The table below holds the effective electron mass and formation energy of 9 crystals that contain rubidium. All values were calculated with optB88-vdW in SIESTA.

```
crystal	structure	electron mass (mₑ)	formation energy (eV/atom)
Rb5Br2Cl3	Immm	0.40	-2.2859
RbKS3	Cmc2_1	0.59	-1.1602
Rb2KNaS6	Cm	0.58	-1.0970
RbNaS3	Cmc2_1	0.56	-1.0462
Rb2Pt3S4	Fmmm	0.86	-0.9482
Rb2Pt3Se2S2	Cmmm	0.78	-0.8116
Rb2Pt3Se4	Fmmm	0.67	-0.6844
CsRbY2Cd2N4	P222	0.29	-0.5700
RbYCdN2	P222	0.31	-0.5556
```

Of the crystals listed, Rb2Pt3S4 has the largest effective electron mass, at 0.86 mₑ, and CsRbY2Cd2N4 the smallest effective electron mass, at 0.29 mₑ. In this table, the formation energy and the effective electron mass show no clear connection.